## Computed Young's modulus, bulk modulus and density for crystals that contain silicon

For 10 crystals that contain silicon, Young's modulus, bulk modulus and density were calculated with SevenNet-l3i5+D3(BJ), using SevenNet. The results are tabulated below.

| crystal | Young's modulus (GPa) | bulk modulus (GPa) | density (g/cm³) |
|---|---|---|---|
| SiC (wurtzite) | 311.1 | 223 | 3.24 |
| HfSiSn2O8 (Cmm2) | 274.4 | 216 | 7.05 |
| Ti2Si3C5 (R3m) | 132.8 | 163 | 3.56 |
| HfCd4SiO8 (P2/m) | 133.8 | 155 | 7.68 |
| HfZn4SiO8 (I-4) | 79.1 | 115 | 5.59 |
| TiSiO4 (F-43m) | 65.7 | 107 | 1.86 |
| HfSiO4 (P2) | 36.3 | 35 | 4.91 |
| Si3CO8 (C2) | 96.3 | 33 | 2.66 |
| SiGe2P3 (Cm) | 46.5 | 27 | 3.70 |
| Si2Sb2Te3S3 (P1) | 28.2 | 24 | 4.80 |

The table gives no clear connection between density and bulk modulus. The highest density in the table belongs to HfCd4SiO8 (7.68 g/cm³), the lowest to TiSiO4 (1.86 g/cm³).